# Calculated formation energy, longitudinal speed of sound, elastic constant C44 and lattice parameter a of crystals of space group P3m1 that contain carbon

Calculations with PET-OMat-S in UPET 0.3.1 gave the formation energy, longitudinal speed of sound, elastic constant C44 and lattice parameter a of 11 crystals of space group P3m1 that contain carbon, which are listed in the table.

| crystal | formation energy (eV/atom) | longitudinal speed of sound (km/s) | C44 (GPa) | a (Å) |
|---|---|---|---|---|
| AlWCN | -0.26 | 5.899 | 30.58 | 3.116 |
| Ta3Nb5C8 | -0.17 | 6.375 | 49.59 | 3.058 |
| HfSnC2 | 0.18 | 5.095 | 50.71 | 3.607 |
| Si4GeC | 0.29 | 7.297 | 56.00 | 3.636 |
| Ta3NbC2 | -0.60 | 5.329 | 84.00 | 3.124 |
| HfSi5SnC5 | 0.13 | 7.769 | 99.21 | 3.172 |
| Si2SnC3 | 0.23 | 8.523 | 114.32 | 3.265 |
| CrW3CN3 | -0.28 | 6.436 | 122.42 | 2.850 |
| ZrNb5CN5 | -1.06 | 7.995 | 137.42 | 3.041 |
| HfWCN | -0.69 | 6.255 | 150.28 | 2.986 |
| NbMoSiC | -0.22 | 6.938 | 150.56 | 2.988 |

A higher formation energy tended to go with a larger lattice parameter a. An exception appeared between CrW3CN3 and ZrNb5CN5. The formation energy was -0.28 eV/atom for CrW3CN3 and -1.06 eV/atom for ZrNb5CN5, but the lattice parameter a was 2.850 Å and 3.041 Å, so the lattice parameter a of CrW3CN3 was smaller. Si4GeC had the highest formation energy, at 0.29 eV/atom, and ZrNb5CN5 the lowest, at -1.06 eV/atom. For the 3 entries that contain tin, the mean formation energy came to 0.18 eV/atom. For the others it came to -0.37 eV/atom.